Density of states near the Fermi level and Fermi velocity of elemental crystals

The density of states near the Fermi level and Fermi velocity of 8 elemental crystals, calculated at the MS2 level with GPAW, are listed in the table. The crystal structures had been relaxed beforehand with PBEsol.

| crystal | structure | DOS within 0.2 eV of the Fermi level (states/eV per atom) | mean Fermi velocity (×10⁵ m/s) |
|---|---|---|---|
| Ga | Cmce | 0.2 | 7.812 |
| Au | fcc | 0.3 | 13.560 |
| Cu | P6_3/mmc | 0.3 | 10.240 |
| Os | hcp | 0.6 | 8.062 |
| Fe | hcp | 1.1 | 3.813 |
| Ta | bcc | 1.3 | 6.142 |
| Nb | bcc | 1.5 | 5.716 |
| Lu | hcp | 1.6 | 3.109 |

The highest density of states near the Fermi level is found for Lu (1.6 states/eV per atom), the lowest for Ga (0.2 states/eV per atom). In most cases, the Fermi velocity is lower where the density of states near the Fermi level is higher. An exception is provided by Au and Ga: Au has the higher density of states near the Fermi level (0.3 states/eV per atom against 0.2 states/eV per atom), yet its Fermi velocity is higher (13.560 ×10⁵ m/s against 7.812 ×10⁵ m/s).